# Crystals of space group R3: density and mean nearest-neighbour distance

For 16 crystals of space group R3, density and mean nearest-neighbour distance were calculated with MACE-MPA-0 using MACE 0.3.16. The results are listed below.

| crystal | density (g/cm³) | mean nearest-neighbour distance (Å) |
|---|---|---|
| TiGa3O6 | 5.705 | 1.96 |
| AlGa4In3O12 | 6.378 | 1.97 |
| TiCd2GeO6 | 6.079 | 1.98 |
| Ca2TiGeO6 | 4.026 | 1.98 |
| CoNi2TeO6 | 6.064 | 1.99 |
| Cr3FeO6 | 4.955 | 2.00 |
| MgZn4CdO6 | 5.250 | 2.01 |
| LiHf2InO6 | 7.596 | 2.06 |
| NiPbBi2O6 | 9.103 | 2.17 |
| La5AlO9 | 5.978 | 2.17 |
| Ru4Si3C | 8.182 | 2.18 |
| LuY3O6 | 6.121 | 2.23 |
| Fe4SiGe3 | 7.963 | 2.34 |
| MgZn5S6 | 3.629 | 2.37 |
| Ga2InP3 | 4.208 | 2.42 |
| ZrAg2WS6 | 5.490 | 2.42 |

Across these crystals, density and mean nearest-neighbour distance vary without a clear connection.